For 9 point defects in crystals that contain titanium, we calculated maximum gap near the Fermi level and maximum atomic spin moment with LAK in VASP. The results are in the table. Before the calculations, the structures were relaxed with r2SCAN.

```
crystal     crystal structure                                      defect  max. gap near the Fermi level (eV)  max. spin moment of an atom (μB)
TiNbSbO6                  P-1                                     8.33% N                                 1.3                             0.591
HfTiS4                     Pc                  Cl-doped, cell of 24 atoms                                 0.6                             0.795
TiVO3                     R3c                  Mn-doped, cell of 40 atoms                                 0.5                             4.388
ZrTiPb2O6                I4mm                                     16.7% F                                 3.0                             0.810
TiSiC2                   P3m1                  Sb-doped, cell of 32 atoms                                 1.2                             0.107
TiCd2SnO6                  R3                Ti vacancy, cell of 39 atoms                                 2.0                             0.630
Ti5SiN8                   I-4  Ti vacancy (site 1 of 2), cell of 27 atoms                                 1.0                             0.496
ZrHfTiGeO8                I-4           Cu interstitial, cell of 25 atoms                                 1.3                             0.809
Zr3TiO8                 I-42m                  Bi-doped, cell of 24 atoms                                 2.4                             0.144
```

We see no clear link between the maximum gap near the Fermi level and the maximum atomic spin moment here. In maximum gap near the Fermi level, Mn-doped TiVO3 sits at the bottom with 0.5 eV. ZrTiPb2O6 with 16.7% F sits at the top with 3.0 eV.